Calculated minimum direct gaps of crystals of two elements

PySCF calculations with PBE gave the minimum direct gaps of the 9 crystals of two elements in the table. The calculations use structures relaxed previously with r2SCAN. The mean atomic mass is taken from the formula, not computed.

| crystal | structure | minimum direct gap (eV) | mean atomic mass (u) |
|---|---|---|---|
| SiGe2 | Pm | 0.6 | 58 |
| Li3N | P6_3/mmc | 2.2 | 9 |
| BaS | rock salt | 2.4 | 85 |
| SrTe | rock salt | 2.4 | 108 |
| CaTe | rock salt | 2.9 | 84 |
| CaSe | rock salt | 3.2 | 60 |
| MgO | zinc blende | 3.5 | 20 |
| CaS | rock salt | 3.6 | 36 |
| CaO | rock salt | 4.3 | 28 |

No pattern connecting minimum direct gap and mean atomic mass emerges from this table.